Using PBEsol in Quantum ESPRESSO, we calculated the density of states near the Fermi level, density and mean nearest-neighbour distance of 9 crystals of space group P-6m2 that contain nitrogen, and the results are listed below. Unlike the other columns, the mean atomic mass comes straight from the formula rather than from the calculations. These calculations do not tell us whether all of these crystals can actually be made, and some of them exist only on paper.

```
crystal    DOS within 0.2 eV of the Fermi level (states/eV per atom)  density (g/cm³)  mean nearest-neighbour distance (Å)  mean atomic mass (u)
Hf2Mo2CN3                                                       0.49            11.51                                 2.22                  75.4
Nb5CN4                                                          0.30             8.22                                 2.21                  53.3
Ni2BrN                                                          1.03             7.25                                 2.20                  52.8
NbMo2CN2                                                        0.29             8.82                                 2.18                  54.1
HfNb2VN4                                                        0.25             9.63                                 2.15                  58.9
TaVN2                                                           0.09            11.28                                 2.11                  65.0
GaInN2                                                          0.02             6.72                                 2.06                  53.1
Fe3N                                                            1.16             8.35                                 2.05                  45.4
TiCrN2                                                          0.50             5.28                                 1.94                  32.0
```

On the whole, mean atomic mass and density go together here: where the mean atomic mass is higher, the density is usually higher too. Exceptions exist. For GaInN2, the mean atomic mass is 53.1 u and the density 6.72 g/cm³, for Fe3N they are 45.4 u and 8.35 g/cm³, so the mean atomic mass of GaInN2 is higher while its density is lower.

GaInN2 has the heavier atoms, yet it is less dense than Fe3N. Its atoms take up more room, 13.12 Å³ per atom compared with 9.02 Å³, and that fully accounts for the result, because density is mean atomic mass over volume per atom. For density, the extremes are Hf2Mo2CN3 (11.51 g/cm³), with the highest value, and TiCrN2 (5.28 g/cm³), with the lowest value.